## Computed effective electron mass, mean nearest-neighbour distance and effective hole mass across crystals of four elements

Using the unnamed code with r2SCAN, the effective electron mass, mean nearest-neighbour distance and effective hole mass were calculated for 8 crystals of four elements, and the table below gives the values.

| crystal | electron mass (mₑ) | mean nearest-neighbour distance (Å) | hole mass (mₑ) |
|---|---|---|---|
| Cs3SnPb2Br9 (P-3m1) | 0.20 | 3.1822 | 0.1 |
| Mg4CdHg5Te10 (C2) | 0.09 | 2.8151 | 0.2 |
| Zn3CdTe2Se2 (P3m1) | 0.11 | 2.5541 | 0.3 |
| YScGaN3 (Imm2) | 0.39 | 2.1985 | 0.5 |
| ZrSnPb2O6 (Pmm2) | 0.35 | 2.1280 | 0.7 |
| LaLuAl2O6 (R32) | 1.54 | 1.9801 | 1.0 |
| Ca2ZrTiO6 (P4/mmm) | 0.64 | 2.1243 | 1.5 |
| ScInSi2O7 (C2) | 0.55 | 1.7122 | 2.4 |

Cs3SnPb2Br9 has the largest mean nearest-neighbour distance in the table, 3.1822 Å, and ScInSi2O7 the smallest mean nearest-neighbour distance, 1.7122 Å. In most cases, a crystal with a larger mean nearest-neighbour distance has a smaller effective hole mass. An exception to the tendency is found in Ca2ZrTiO6 and LaLuAl2O6, where the mean nearest-neighbour distance is larger for Ca2ZrTiO6 (2.1243 Å versus 1.9801 Å) while the effective hole mass of Ca2ZrTiO6 is larger (1.5 mₑ versus 1.0 mₑ). Some of these crystals exist only on paper, and calculations like these do not show which of them can be made.